### A table of point defects in crystals that contain aluminium with their density of states near the Fermi level and maximum atomic spin moment

In the table, 6 point defects in crystals that contain aluminium appear with their density of states near the Fermi level and maximum atomic spin moment. Each value was calculated with WC in GPAW. We took the crystal structures as previously relaxed with PBEsol.

```
crystal,crystal structure,defect,DOS within 0.4 eV of the Fermi level (states/eV per atom),max. spin moment of an atom (μB)
TiAlCoPt,Pmmm,25% Ni,0.9,0.65
Al3NiPtRh,P4mm,16.7% Fe,0.5,2.82
MnAlGe,P4/nmm,25% Sn,0.5,1.67
AlFeCo2,Heusler,"Ga-doped, cell of 32 atoms",0.5,2.64
Al7Co,P-6m2,"Cu-doped, cell of 32 atoms",0.5,0.00
Al2Cu,antifluorite,"Mn-doped, cell of 24 atoms",0.4,1.66
```

We found no clear connection between density of states near the Fermi level and maximum atomic spin moment among these crystals. The 3 crystals that contain cobalt had a mean maximum atomic spin moment of 1.10 μB, against 2.05 μB for the rest.